Comparing formation energy, mean nearest-neighbour distance and density across crystals of three elements

We calculated the formation energy, mean nearest-neighbour distance and density of 9 crystals of three elements with PET-OMAD-S. The calculations were run in UPET. The results are in the table.

| crystal | structure | formation energy (eV/atom) | mean nearest-neighbour distance (Å) | density (g/cm³) |
|---|---|---|---|---|
| LaGaSe3 | R-3c | -1.03 | 2.65 | 6.14 |
| CaZn3S4 | P3m1 | -1.03 | 2.36 | 3.52 |
| ZrTiSi4 | Amm2 | -0.71 | 2.53 | 4.61 |
| Zr2SiGe3 | C2 | -0.64 | 2.71 | 6.86 |
| Cd3SeS2 | P3m1 | -0.60 | 2.54 | 5.14 |
| LiInSe | P4/mmm | -0.48 | 2.64 | 4.55 |
| CsCd4P3 | R-3m | -0.19 | 2.71 | 5.55 |
| K10N3Cl | P-6m2 | 0.16 | 2.86 | 1.58 |
| Pb3SbP | Pmm2 | 0.20 | 2.91 | 7.66 |

Crystals with a higher formation energy mostly have a larger mean nearest-neighbour distance as well. This is a trend, not a strict rule. Cd3SeS2 and LaGaSe3 go against this trend. The formation energy of Cd3SeS2 is higher (-0.60 eV/atom against -1.03 eV/atom). But its mean nearest-neighbour distance is smaller (2.54 Å against 2.65 Å). The largest mean nearest-neighbour distance belongs to Pb3SbP, with 2.91 Å. The smallest mean nearest-neighbour distance belongs to CaZn3S4, with 2.36 Å.